For 9 crystals of two elements, volume per atom and density were calculated with PBE using VASP and are tabulated below. Unlike the other columns, the mean atomic mass is taken from the formula.

| crystal | volume per atom (Å³) | mean atomic mass (u) | density (g/cm³) |
|---|---|---|---|
| InTe4 (I4/mmm) | 40.51 | 125.04 | 5.13 |
| C4N (Im-3m) | 7.38 | 12.41 | 2.79 |
| LiSc3 (P-6m2) | 23.73 | 35.45 | 2.48 |
| Sb3Br (Fm-3m) | 26.78 | 111.30 | 6.90 |
| NaY (Pmma) | 33.66 | 55.95 | 2.76 |
| Ho2O (Fddd) | 19.70 | 115.29 | 9.72 |
| Sc7W (P-3m1) | 23.41 | 62.32 | 4.42 |
| SiO2 (I4/m) | 17.82 | 20.03 | 1.87 |
| ZrB3 (Cu3Au type) | 10.09 | 30.91 | 5.09 |

On the whole, the volume per atom is larger where the mean atomic mass is higher. The trend does not hold for Ho2O and NaY. Ho2O has the higher mean atomic mass, 115.29 u against 55.95 u, but its volume per atom is smaller, 19.70 Å³ against 33.66 Å³. The largest volume per atom belongs to InTe4, at 40.51 Å³. The smallest volume per atom belongs to C4N, at 7.38 Å³.